# Distance to the site's neighbours and gap between filled and empty levels computed for germanium-doped crystals that contain silicon

Calculated distance to the site's neighbours and gap between filled and empty levels of 9 germanium-doped crystals that contain silicon (PBE, GPAW 26.7.0).

| crystal | crystal structure | defect | mean distance to neighbours (Å) | gap between filled and empty levels (eV) |
|---|---|---|---|---|
| Co3RhSi4 | R3 | Ge-doped, cell of 32 atoms | 2.6419 | 0.000 |
| WMoSi4 | P2 | Ge-doped, cell of 36 atoms | 2.6658 | 0.000 |
| SiO2 | C2 | Ge-doped, cell of 24 atoms | 1.7666 | 4.898 |
| Cu2HgSiSe4 | I-4 | Ge-doped, cell of 32 atoms | 2.4588 | 0.000 |
| Si4SnC5 | R3m | Ge-doped, cell of 30 atoms | 2.0165 | 0.897 |
| Si | R-3 | Ge-doped, cell of 32 atoms | 2.4527 | 0.000 |
| SiC7 | P-42m | Ge-doped, −1% biaxial strain in the (001) plane, cell of 32 atoms | 1.8143 | 2.394 |
| FeSi | P2_13 | Ge-doped, cell of 32 atoms | 2.5977 | 0.144 |
| Si3N4 | P31c | Ge-doped, cell of 28 atoms | 2.1860 | 0.000 |

Of all entries, Ge-doped WMoSi4 has the largest distance to the site's neighbours and Ge-doped SiO2 the smallest distance to the site's neighbours, at 2.6658 Å and 1.7666 Å. A larger gap between filled and empty levels tends to go with a smaller distance to the site's neighbours, with some exceptions. Ge-doped FeSi is an exception: its gap between filled and empty levels is larger than that of Ge-doped Si3N4 (0.144 eV against 0.000 eV), yet its distance to the site's neighbours is larger (2.5977 Å against 2.1860 Å).